**Selected crystals that contain zirconium and their calculated band gap and volume per atom**

For 7 crystals that contain zirconium, the band gap and volume per atom given here were obtained from calculations with optB88-vdW, performed in CP2K 2026.2.

| crystal | structure | band gap (eV) | volume per atom (Å³) |
|---|---|---|---|
| BaCaZrHfO6 | F-43m | 3.487 | 14.4 |
| ZrHfSi2O8 | Pmmm | 1.963 | 10.6 |
| ZrHfSn2O8 | Pmmm | 1.688 | 12.7 |
| ZrHfGe2O8 | Pmmm | 0.935 | 11.4 |
| CaZrIn10Rh2 | Pmmm | 0.000 | 23.2 |
| ZrNb2N3 | P-3m1 | 0.000 | 11.2 |
| ZrC | NiAs type | 0.000 | 13.2 |

In the series ZrHfSi2O8 1.963 eV, ZrHfGe2O8 0.935 eV, ZrHfSn2O8 1.688 eV, a single element is replaced by the next one down its group of the periodic table, but the band gap neither rises nor falls consistently. The volume per atom does not follow the band gap in any recognizable way across the crystals listed. Among the crystals in the table, 4 contain oxygen. Their mean band gap is 2.018 eV, compared with 0.000 eV for the remainder.

Computations of this nature leave open whether every one of these crystals can be produced, and a number of them remain theoretical.